### Calculated density of states near the Fermi level and work function for films that contain aluminium

This entry records density of states near the Fermi level and work function for 11 films that contain aluminium. None of the values are measured: each comes from a PBE calculation in CP2K. The geometries used here come from an earlier relaxation with PBEsol.

| crystal | crystal structure | film | DOS within 0.2 eV of the Fermi level (states/eV per atom) | work function (eV) |
|---|---|---|---|---|
| AlCoAg(100) | I4mm | 8.7 Å | 0.89 | 4.05 |
| Al12W(001) | Im-3 | 3.8 Å | 0.56 | 4.20 |
| AlAuHg(001) | – | 9 Å, Hg at the surface | 0.39 | 4.50 |
| ScVAl2(110) | Pmmm | 9.1 Å | 1.20 | 4.00 |
| Zr2HfAl3Ni3(010) | Amm2 | 5.9 Å | 1.00 | 3.61 |
| Ba3Al2Si2(100) | Immm | 6.4 Å | 0.56 | 2.60 |
| Al2NiPt(100) | P2_1 | 14.2 Å | 0.29 | 4.58 |
| Hf4Al2CN(11-20) | P-3m1 | 8.0 Å | 0.59 | 3.21 |
| LuYMgAl(110) | F-43m | 7.6 Å | 0.71 | 3.83 |
| TaAlRu2(110) | P4/mmm | 8.7 Å | 0.57 | 4.81 |
| AlPt3(101) | I4/mcm | 4.5 Å | 0.85 | 5.28 |

Work function runs from 2.60 eV for Ba3Al2Si2(100) up to 5.28 eV for AlPt3(101). As far as this table goes, knowing the density of states near the Fermi level of a crystal tells one little about its work function. Ba3Al2Si2(100) and TaAlRu2(110) have almost the same density of states near the Fermi level (0.56 states/eV per atom and 0.57 states/eV per atom), yet their values of work function differ clearly: 2.60 eV against 4.81 eV.